Band gaps across a set of crystals of space group C2/m that contain oxygen

In the following table, 14 crystals of space group C2/m that contain oxygen are compared by their band gaps. These values come from calculations with PBEsol in Quantum ESPRESSO 7.5. Before these calculations, the crystal structures were relaxed with PBE, which is another method. The column with the mean atomic mass follows from the formula alone and is not a calculated result.

```
crystal     mean atomic mass (u)  band gap (eV)
LaY5Nb2O14                    45           2.93
GaInO3                        47           1.18
FeH4Cl2O2                     18           0.00
ScInO3                        42           2.65
GeSn3O8                       46           0.55
NbNO                          41           1.57
In3Cu5O4                      61           0.00
TiO2                          27           2.72
ZrHfO4                        56           3.43
Mg4SiSnO8                     27           2.87
LiNbO3                        30           3.61
Li2O3                         12           0.00
YGaO3                         41           2.69
Li2CO3                        12           4.44
```

No clear tendency links the band gap to the mean atomic mass in these results. Band gaps calculated with PBEsol are usually smaller than measured ones.